# Table of mean nearest-neighbour distance, band gap, density and formation energy for crystals that contain oxygen

Below, the mean nearest-neighbour distance, band gap, density and formation energy are listed for 8 crystals that contain oxygen. These values were obtained from calculations with PBEsol in VASP.

```
crystal            mean nearest-neighbour distance (Å)  band gap (eV)  density (g/cm³)  formation energy (eV/atom)
SiO2 (Cc)                                         1.62           5.60             2.14                      -2.884
Pr2TiCoO6 (Fm-3m)                                 2.04           0.00             7.33                      -2.817
ScInSi2O7 (C2/m)                                  1.72           3.55             4.20                      -2.809
ScAgO2 (R3m)                                      2.10           1.88             5.94                      -2.232
Na5Li3HfO6 (R3)                                   2.08           3.12             3.86                      -1.964
In2O3 (Pnma)                                      2.14           0.32             7.77                      -1.475
Na2SeO4 (Fddd)                                    1.86           3.41             3.20                      -1.420
Au2SiCO (Amm2)                                    2.00           0.00            10.92                       0.410
```

The density and the band gap broadly run in opposite directions: the crystals with a higher density mostly have a smaller band gap. This does not hold for ScInSi2O7 and Na5Li3HfO6. The density of ScInSi2O7 is higher (4.20 g/cm³ against 3.86 g/cm³), but its band gap is larger, at 3.55 eV against 3.12 eV.